**The ionisation energy and band gap of films that contain gallium**

For 6 films that contain gallium, the ionisation energy and band gap were calculated with RPBE+D3 using GPAW, and the results are collected in the following table. The atomic positions and cell shapes were optimized in advance with another method, PBEsol.

| crystal | crystal structure | film | ionisation energy (eV) | band gap (eV) |
|---|---|---|---|---|
| Ga2O3(0001) | R-3c | 4.5 Å | 6.098 | 2.5 |
| GaAlAs2(11-20) | R3m | 4.0 Å | 5.198 | 1.8 |
| GaIn2Sb3(11-20) | P3m1 | 9.0 Å | 4.324 | 0.8 |
| GaP(11-20) | wurtzite | 7.7 Å | 5.419 | 1.9 |
| GaInSbN(11-20) | P3m1 | 3.9 Å | 4.654 | 1.6 |
| GaInAsN(11-20) | P3m1 | 7.5 Å | 4.973 | 0.7 |

- In this set, Ga2O3(0001) stands at the top in ionisation energy, with 6.098 eV, and GaIn2Sb3(11-20) at the bottom, with 4.324 eV.
- In general, the band gap is larger where the ionisation energy is higher, with some exceptions.
- A case that does not fit is that of GaInAsN(11-20) and GaIn2Sb3(11-20). The ionisation energy is 4.973 eV for GaInAsN(11-20) and 4.324 eV for GaIn2Sb3(11-20), and the band gap is 0.7 eV and 0.8 eV, so the crystal with the higher ionisation energy here has the smaller band gap.
- The 3 crystals that contain indium have a mean ionisation energy of 4.650 eV, compared with 5.572 eV for the others.